# Films that contain phosphorus: minimum direct gap, electron affinity and ionisation energy

This table gives minimum direct gap, electron affinity and ionisation energy for 13 films that contain phosphorus. They were computed in GPAW at the PBE level. All calculations use crystal structures relaxed previously with PBEsol.

| crystal | crystal structure | film | minimum direct gap (eV) | electron affinity (eV) | ionisation energy (eV) |
|---|---|---|---|---|---|
| BaNaP(10-10) | P-62m | 6.8 Å | 0.56 | 2.06 | 2.6 |
| AlGa2P3(100) | Imm2 | 5.8 Å | 0.71 | 5.00 | 5.4 |
| In3AsPN(100) | Imm2 | 4.0 Å | 0.46 | 4.15 | 4.6 |
| GaP(110) | zinc blende | 3.8 Å | 2.21 | 3.58 | 5.5 |
| Al4GaP5(100) | I-4 | 17.3 Å | 1.18 | 4.66 | 5.6 |
| Ga3AsP2(100) | Imm2 | 7.8 Å | 1.36 | 4.08 | 5.2 |
| In3Sb2P(010) | Imm2 | 13.4 Å | 0.39 | 4.16 | 4.6 |
| Al3In2P5(100) | Imm2 | 4.0 Å | 2.12 | 3.67 | 5.8 |
| AlGaInP3(010) | Cm | 7.9 Å | 1.56 | 4.11 | 5.5 |
| AgP2(001) | P2_1/c | 14.2 Å | 0.36 | 4.93 | 5.2 |
| Al2PN(11-20) | P3m1 | 5.2 Å | 1.64 | 3.92 | 5.4 |
| BeSnP2(110) | I-42d | 3.8 Å | 1.39 | 4.25 | 5.3 |
| AlP(10-10) | wurtzite | 16.7 Å | 1.92 | 3.89 | 5.7 |

Al3In2P5(100) has the highest ionisation energy, 5.8 eV, while BaNaP(10-10) has the lowest, 2.6 eV. Crystals with a higher ionisation energy mostly have a larger minimum direct gap as well. The tendency does not hold for Al4GaP5(100) and Al2PN(11-20). Although the ionisation energy of Al4GaP5(100), 5.6 eV, is higher than that of Al2PN(11-20), 5.4 eV, its minimum direct gap of 1.18 eV is smaller than the 1.64 eV of Al2PN(11-20). Another case runs against the trend: AgP2(001) has a higher ionisation energy than BaNaP(10-10) (5.2 eV and 2.6 eV), but the minimum direct gap of AgP2(001) is smaller, with 0.36 eV against 0.56 eV. The mean ionisation energy is 5.6 eV for the 6 crystals that contain aluminium and 4.7 eV for the others.